## Shear modulus, maximum zone-centre phonon frequency without LO shift, volume per atom and longitudinal speed of sound for crystals that contain palladium

The calculations covered 11 crystals that contain palladium. They were done in SevenNet with SevenNet-0. The table records the shear modulus, maximum zone-centre phonon frequency without LO shift, volume per atom and longitudinal speed of sound for each.

| crystal | shear modulus (GPa) | max. phonon at Γ, no LO shift (cm⁻¹) | volume per atom (Å³) | longitudinal speed of sound (km/s) |
|---|---|---|---|---|
| NiAu2Pd3Sn2 (Pmm2) | 8.2 | 162 | 16.879 | 3.444 |
| YCdPd (P-62m) | 12.5 | 134 | 22.123 | 3.482 |
| In2Pd3Bi2 (C2/m) | 14.8 | 159 | 22.594 | 3.123 |
| Ni2PdPtGe4 (Pm) | 27.0 | 242 | 15.110 | 4.185 |
| MgPdO2 (Pmna) | 29.7 | 562 | 12.530 | 5.449 |
| Co3Pd2 (C2/m) | 38.9 | 219 | 13.003 | 4.715 |
| MnCoNiPd (Pmm2) | 42.4 | 225 | 12.609 | 4.103 |
| Fe2CoNi4Pd (Pmmm) | 47.5 | 253 | 11.707 | 4.979 |
| Fe2CoNi3Pd2 (C2/m) | 51.3 | 259 | 12.146 | 4.444 |
| Ni2PdPt (I4/mmm) | 58.1 | 224 | 13.347 | 4.699 |
| Co2PdPt (C2/m) | 67.6 | 204 | 13.500 | 4.609 |

The maximum zone-centre phonon frequency without LO shift was highest for MgPdO2 (562 cm⁻¹) and lowest for YCdPd (134 cm⁻¹). We saw a tendency in the table. Where the volume per atom was larger, the maximum zone-centre phonon frequency without LO shift was mostly lower. Ni2PdPtGe4 went against this. Its volume per atom was larger than that of Co3Pd2 (15.110 Å³ against 13.003 Å³). Yet its maximum zone-centre phonon frequency without LO shift was higher: 242 cm⁻¹ against 219 cm⁻¹. By volume per atom, MgPdO2 and MnCoNiPd were almost twins, with 12.530 Å³ and 12.609 Å³. By maximum zone-centre phonon frequency without LO shift they were not, with 562 cm⁻¹ and 225 cm⁻¹.